# Crystals that contain chlorine and their calculated minimum direct gaps

Below are the minimum direct gaps of 6 crystals that contain chlorine. They were calculated with HSE06+D3(BJ). The program was VASP. The geometries come from an earlier relaxation with r2SCAN, a separate method. The mean atomic mass is not a result of the calculations. It follows from the formula of each crystal.

| crystal | structure | minimum direct gap (eV) | mean atomic mass (u) |
|---|---|---|---|
| CsSnCl3 | cubic perovskite | 1.4 | 72 |
| CuCl | wurtzite | 2.4 | 49 |
| AgCl | P6_3/mmc | 2.9 | 72 |
| CsCdCl3 | cubic perovskite | 3.7 | 70 |
| LiCl | wurtzite | 7.4 | 21 |
| Li2ClF | P4/mmm | 8.1 | 17 |

Among these crystals, the minimum direct gap is largest for Li2ClF (8.1 eV). It is smallest for CsSnCl3 (1.4 eV). In most cases, the crystal with the larger minimum direct gap has the lower mean atomic mass. AgCl and CuCl go against this tendency. The minimum direct gap of AgCl is larger, at 2.9 eV against 2.4 eV. Yet its mean atomic mass is higher, at 72 u against 49 u.